## Density of states near the Fermi level, change in volume per atom and distance to the site's neighbours of point defects in crystals that contain tin

For 9 point defects in crystals that contain tin, this entry gives density of states near the Fermi level, change in volume per atom and distance to the site's neighbours as obtained from PBEsol calculations in VASP.

| crystal | crystal structure | defect | DOS within 0.4 eV of the Fermi level (states/eV per atom) | change in volume (%) | mean distance to neighbours (Å) |
|---|---|---|---|---|---|
| Mn3Sn | P6_3/mmc | 16.7% Pb | 1.10 | 0.869 | 2.736 |
| Si6GeSn4C | Pm | 16.7% Al | 0.24 | −0.510 | 2.489 |
| GeSn | P-3m1 | 6.25% P | 0.18 | −0.032 | 2.584 |
| HfSnTe2S2 | Imma | Sb-doped, cell of 24 atoms | 0.33 | −1.052 | 2.959 |
| SnP | rock salt | Zn-doped, cell of 32 atoms | 0.30 | −1.780 | 2.665 |
| AuSn | NiAs type | Ti-doped, cell of 32 atoms | 0.45 | −1.067 | 2.751 |
| IrSn2 | fluorite | 12.5% Sb | 0.32 | 0.319 | 2.740 |
| Ge3Sn | P3m1 | Al-doped, cell of 36 atoms | 0.14 | 0.060 | 2.573 |
| Fe3Sn | P6_3/mmc | 16.7% Pb | 0.74 | 1.317 | 2.737 |

The distance to the site's neighbours and the density of states near the Fermi level mostly rise together in this table. Compared with Mn3Sn with 16.7% Pb, Sb-doped HfSnTe2S2 has a larger distance to the site's neighbours, 2.959 Å against 2.736 Å. Even so, its density of states near the Fermi level of 0.33 states/eV per atom is lower than that of Mn3Sn with 16.7% Pb, 1.10 states/eV per atom. The 3 crystals that contain germanium have a mean distance to the site's neighbours of 2.549 Å. The others average 2.765 Å.